For 15 crystals that contain tungsten, the density, volume per atom and formation energy were calculated with PBEsol in VASP. The results are given below. The mean atomic mass is not a calculated result but follows directly from the formula. Whether each of these crystals can actually be made is not shown by such calculations, and some exist only on paper.

| crystal | mean atomic mass (u) | density (g/cm³) | volume per atom (Å³) | formation energy (eV/atom) |
|---|---|---|---|---|
| WMo2S9 (P-3m1) | 55 | 3.70 | 24.9 | -0.03 |
| W3MoS12 (P4/mmm) | 65 | 4.30 | 24.9 | -0.02 |
| WGeO5 (Pm) | 48 | 7.03 | 11.3 | -1.81 |
| TiWSn4 (Fdd2) | 118 | 9.40 | 20.8 | -0.11 |
| Al5W3 (Pmmm) | 86 | 9.51 | 15.0 | 0.03 |
| ZrW3Si4 (Cmc2_1) | 94 | 10.59 | 14.8 | -0.23 |
| Nb2WCN2 (I4mm) | 68 | 10.79 | 10.5 | -0.64 |
| ZrW3Si2Ge2 (Pmm2) | 106 | 11.12 | 15.8 | -0.09 |
| TiWN2 (P-3m1) | 65 | 11.13 | 9.7 | -1.12 |
| Hf3WO8 (Amm2) | 71 | 11.16 | 10.5 | -3.07 |
| TiTaCo9W (P3m1) | 79 | 11.64 | 11.2 | -0.24 |
| Ti2CuW3 (C2) | 118 | 12.87 | 15.3 | 0.22 |
| W5Si2Ge (Ima2) | 131 | 15.06 | 14.4 | -0.11 |
| WN (P6_3/mmc) | 99 | 16.40 | 10.0 | -0.41 |
| ReW6Mo (P2/m) | 173 | 18.50 | 15.5 | 0.03 |

The volume per atom is almost equal for WGeO5 and TiTaCo9W, at 11.3 Å³ and 11.2 Å³. Their formation energy differs clearly, with -1.81 eV/atom against -0.24 eV/atom. There is a positive tendency: where the volume per atom is larger, the formation energy is usually higher. WMo2S9 is an exception to this: its volume per atom is larger than that of Ti2CuW3 (24.9 Å³ against 15.3 Å³), yet its formation energy is lower (-0.03 eV/atom against 0.22 eV/atom). A mean volume per atom of 21.8 Å³ is found for the 3 crystals that contain molybdenum. The other crystals average 13.3 Å³.